## Calculated surface energy, ionisation energy, band gap and electron affinity for films that contain tellurium

The table lists surface energy, ionisation energy, band gap and electron affinity for 15 films that contain tellurium, calculated at the PBEsol level with VASP.

| crystal | crystal structure | film | surface energy (J/m²) | ionisation energy (eV) | band gap (eV) | electron affinity (eV) |
|---|---|---|---|---|---|---|
| HgTe(110) | zinc blende | 14.0 Å | 0.181 | 4.83 | 0.3 | 4.549 |
| RbMo3Te3(0001) | P6_3/m | 4.6 Å | 0.852 | 4.50 | 0.2 | 4.333 |
| Ag4TeSe(010) | Pc | 8.7 Å | 0.473 | 4.81 | 0.5 | 4.325 |
| Cd5TeSe2S2(100) | Imm2 | 8.6 Å | 0.325 | 5.73 | 1.5 | 4.232 |
| Ge2SnTe3(010) | Cm | 6.4 Å | 0.426 | 4.64 | 0.5 | 4.161 |
| BaTe3(100) | P-42_1m | 11.9 Å | 0.290 | 4.94 | 0.9 | 4.026 |
| Cd5Te4Se(010) | R3m | 9.1 Å | 0.259 | 5.35 | 1.4 | 3.967 |
| PbTe(001) | rock salt | 9.7 Å | 0.268 | 4.55 | 0.8 | 3.769 |
| Pb4TeSe2S(100) | I4/mmm | 12.3 Å | 0.203 | 4.30 | 0.6 | 3.670 |
| BiSbTe4(010) | C2/m | 4.6 Å | 0.300 | 4.00 | 0.4 | 3.625 |
| Mg5TeS4(11-20) | R-3m | 7.5 Å | 0.742 | 4.68 | 1.1 | 3.595 |
| TlBiTeSe(11-20) | R3m | 4.4 Å | 0.277 | 4.78 | 1.2 | 3.555 |
| CdPbTeSe(11-20) | P3m1 | 9.2 Å | 0.176 | 4.82 | 1.3 | 3.500 |
| GaInTeS2(010) | Imm2 | 15.0 Å | 0.399 | 5.24 | 1.8 | 3.445 |
| AlAgTe2(11-20) | P3m1 | 4.4 Å | 0.178 | 5.60 | 2.3 | 3.345 |

The band gap ranges from 0.2 eV for RbMo3Te3(0001) to 2.3 eV for AlAgTe2(11-20). A higher ionisation energy generally goes with a larger band gap across these crystals. The tendency does not hold for HgTe(110) and PbTe(001). With a higher ionisation energy (4.83 eV against 4.55 eV), HgTe(110) still has a smaller band gap (0.3 eV against 0.8 eV).